Table of work function and density of states near the Fermi level for films with (010) faces that contain silicon

Using Quantum ESPRESSO 7.5 with PBEsol, we calculated the work function and density of states near the Fermi level for 15 films with (010) faces that contain silicon. The table shows what came out. The calculations start from structures that had already been relaxed with PBE.

| crystal | crystal structure | film | work function (eV) | DOS within 0.2 eV of the Fermi level (states/eV per atom) |
|---|---|---|---|---|
| PdPtSi2(010) | P2_1/m | 7.1 Å | 4.8 | 0.36 |
| Ni2PtIrSi4(010) | – | 12 Å, Ir at the surface | 4.9 | 0.37 |
| Nb3W3Si8As4(010) | – | 12 Å, As at the surface | 4.8 | 0.40 |
| CoCuSi2(010) | Pmn2_1 | 10.4 Å | 4.8 | 0.41 |
| ZrSi(010) | Pnma | 5.7 Å | 3.8 | 0.42 |
| NiPtSi2(010) | Pmc2_1 | 17.6 Å | 4.8 | 0.44 |
| CoNi2PtSi4(010) | – | 12 Å, Co at the surface | 4.7 | 0.46 |
| W3MoSi8(010) | Immm | 11.8 Å | 4.5 | 0.47 |
| Ni2PdPtSi4(010) | – | 12 Å, Pd at the surface | 4.4 | 0.48 |
| Ni2SiGe(010) | P2_1/m | 5.1 Å | 4.6 | 0.50 |
| W2MoSi6(010) | Fmmm | 7.9 Å | 4.5 | 0.60 |
| TiPdSi2(010) | P2_1/m | 7.1 Å | 4.6 | 0.64 |
| HfTiSi2(010) | – | 10 Å, Hf at the surface | 4.0 | 0.70 |
| HfTi2TaSi4(010) | – | 10 Å, Ta at the surface | 4.3 | 0.70 |
| Ti4GaCdSi2(010) | – | 10 Å, Cd at the surface | 4.3 | 0.92 |

The density of states near the Fermi level spans from 0.36 states/eV per atom for PdPtSi2(010) to 0.92 states/eV per atom for Ti4GaCdSi2(010). On the whole, the work function goes down as the density of states near the Fermi level goes up: where the density of states near the Fermi level is higher, the work function tends to be smaller. The tendency does not hold everywhere. Compare TiPdSi2(010) and ZrSi(010): the density of states near the Fermi level is 0.64 states/eV per atom for TiPdSi2(010) and 0.42 states/eV per atom for ZrSi(010), while the work function is 4.6 eV for TiPdSi2(010) and 3.8 eV for ZrSi(010), so the work function of TiPdSi2(010) is larger. If we split the table, the 4 crystals that contain titanium come to a mean density of states near the Fermi level of 0.74 states/eV per atom, compared with 0.45 states/eV per atom for the others.